Using SIESTA with WC, the work function and surface energy were calculated for 12 films with (010) faces, and the table below gives the values.

```
crystal         crystal structure    film  work function (eV)  surface energy (J/m²)
HfWO4(010)                   Pmmm   3.4 Å               4.523                  1.383
CoNiSi2(010)               Pmn2_1   5.1 Å               4.887                  2.933
ZrMoP2(010)                  Imm2   6.8 Å               4.311                  2.171
PdS2(010)                    Pbca   8.4 Å               4.937                  0.698
CsK4(010)                    C2/m  14.7 Å               0.917                  0.193
Pt2Si(010)                   Pnma   3.6 Å               5.170                  1.854
FeCo(010)                    Cmme   7.9 Å               4.686                  2.917
Sn2Sb2Se5(010)                 Cm   8.9 Å               4.738                  0.311
Cd4PbS5(010)                 C2/m   5.8 Å               4.549                  0.890
NiPtSi2(010)               Pmn2_1  10.8 Å               4.831                  2.114
NiCu2(010)                   Immm   8.8 Å               4.629                  2.460
W3Mo2Si10(010)               Fmmm   7.8 Å               4.447                  2.700
```

Here, surface energy and work function vary without any clear connection between them. Of all the entries, Pt2Si(010) reaches the largest work function and CsK4(010) the smallest work function, at 5.170 eV and 0.917 eV respectively.